**Table of crystals of four elements with elastic constant C33, band gap and maximum zone-centre phonon frequency without LO shift**

Here we collect elastic constant C33, band gap and maximum zone-centre phonon frequency without LO shift of 6 crystals of four elements, each value calculated with PBE using CP2K 2026.2.

| crystal | C33 (GPa) | band gap (eV) | max. phonon at Γ, no LO shift (cm⁻¹) |
|---|---|---|---|
| B3AsPN (P3m1) | 460.63 | 0.0 | 967.50 |
| Ti2AlCuO6 (R3) | 281.36 | 1.0 | 696.88 |
| Sr2NbSbO6 (P4/mmm) | 216.72 | 0.0 | 644.97 |
| In4AsP2N (R3m) | 122.25 | 0.0 | 468.23 |
| CdSnSeS (P4/mmm) | 121.00 | 0.0 | 142.49 |
| AlIn3Sb2P2 (R3m) | 97.32 | 0.0 | 322.73 |

For the elastic constant C33, B3AsPN leads the table with 460.63 GPa, and AlIn3Sb2P2 comes last with 97.32 GPa. The maximum zone-centre phonon frequency without LO shift and the elastic constant C33 tend to rise together here: a higher maximum zone-centre phonon frequency without LO shift usually comes with a higher elastic constant C33. Compare AlIn3Sb2P2 with CdSnSeS: the maximum zone-centre phonon frequency without LO shift of AlIn3Sb2P2 is higher (322.73 cm⁻¹ against 142.49 cm⁻¹), and still its elastic constant C33 is lower, at 97.32 GPa against 121.00 GPa.